A table of computed formation energy and band gap for crystals of space group C2/m

We calculated the formation energy and band gap of 15 crystals of space group C2/m with LDA. The runs were done in VASP 6.6.1. The table below collects the results.

```
crystal      formation energy (eV/atom)  band gap (eV)
W3Mo2                           -0.0074           0.00
NbAl6Co                         -0.2773           0.00
Hf4ZnPt                         -0.4841           0.00
Ti6C5N                          -1.1659           0.00
GaCo2CuO4                       -1.2275           0.00
Ga3InCu4O8                      -1.5496           0.94
ZrHf2Se2S4                      -1.5751           0.32
Li5AgCl6                        -1.7616           3.55
ScInCu2O4                       -2.0141           1.27
YSc2N3                          -2.1941           0.00
Sr2ZrHfS4O2                     -2.5259           0.76
TiO                             -2.9744           0.00
Hf2SiGeO8                       -3.1671           1.60
LaMg2TaO6                       -3.2008           3.06
Sc2Ti2O7                        -3.6608           3.62
```

Crystals with a larger band gap tend to have a lower formation energy. The trend is not strict. The trend does not hold for Ga3InCu4O8 and TiO. Ga3InCu4O8 has a band gap of 0.94 eV, which is larger than the 0.00 eV of TiO. Its formation energy of -1.5496 eV/atom is still higher than the -2.9744 eV/atom of TiO. Consider Li5AgCl6 and Sc2Ti2O7. Their band gaps are close (3.55 eV and 3.62 eV). Their formation energies are clearly different (-1.7616 eV/atom and -3.6608 eV/atom).

These calculations do not show whether all of these crystals can be made. Some exist only on paper.